Listed are 9 crystals that contain boron together with their density and mean nearest-neighbour distance. The numbers come from calculations with SG4, run in VASP. The mean atomic mass is not a calculated result. It follows directly from the chemical formula.

| crystal | structure | mean atomic mass (u) | density (g/cm³) | mean nearest-neighbour distance (Å) |
|---|---|---|---|---|
| TaNb3B4 | Pm-3m | 62.9 | 8.75 | 2.285 |
| TlCu2BSe4 | I-4 | 82.3 | 6.65 | 2.234 |
| InCu2BSe4 | I-4 | 71.1 | 5.88 | 2.223 |
| Pt2B | Pnnm | 133.7 | 17.31 | 2.146 |
| B2SbAs | R3m | 54.6 | 5.79 | 2.109 |
| TaVB4 | Pmma | 45.9 | 9.03 | 1.937 |
| VWB4 | Pmma | 46.3 | 9.36 | 1.927 |
| GeB | Iba2 | 41.7 | 5.46 | 1.902 |
| B2AsN | P-4m2 | 27.6 | 4.90 | 1.766 |

At 2.285 Å, TaNb3B4 tops the table in mean nearest-neighbour distance, while B2AsN sits at the bottom with 1.766 Å. As a rough rule in this set, the larger the mean nearest-neighbour distance, the higher the mean atomic mass, with some pairs breaking the pattern. A case that breaks the pattern is TaNb3B4. Its mean nearest-neighbour distance of 2.285 Å is larger than the 2.146 Å of Pt2B, and yet its mean atomic mass, at 62.9 u, is lower than the 133.7 u of Pt2B.